For 9 crystals of space group I-4m2 the table gives effective hole mass, mean nearest-neighbour distance and band gap. The numbers were calculated with AM05, run in SIESTA. The formula alone gives the mean atomic mass. It does not depend on the calculations.

```
crystal    mean atomic mass (u)  hole mass (mₑ)  mean nearest-neighbour distance (Å)  band gap (eV)
Al2In3As5                    77             0.1                                2.567          0.400
Al2In3P5                     55             0.2                                2.473          1.302
Mg4SbNCl2                    38             0.5                                2.422          0.492
Mg4PNCl2                     27             0.9                                2.356          1.488
NaLu2AgO4                    68             1.2                                2.241          0.400
Al2In3N5                     47             0.2                                2.044          0.591
ScTaO4                       48             1.9                                1.988          2.614
MgZn4O5                      37             0.6                                1.978          1.244
LuScP2O8                     34             2.6                                1.663          4.410
```

LuScP2O8 has the largest effective hole mass in the table, 2.6 mₑ, while Al2In3As5 has the smallest, 0.1 mₑ. On the whole, the crystals with a larger effective hole mass are the ones with a smaller mean nearest-neighbour distance. The trend fails for Mg4PNCl2 and Al2In3N5. Mg4PNCl2 leads in effective hole mass, 0.9 mₑ to 0.2 mₑ, and yet its mean nearest-neighbour distance of 2.356 Å is larger than the 2.044 Å of Al2In3N5. Averaged over the 4 crystals that contain oxygen, the effective hole mass is 1.6 mₑ, against 0.4 mₑ for the rest.

AM05 tends to give band gaps that are smaller than measured. These results do not settle whether every crystal here can be made. Some of them are only known on paper.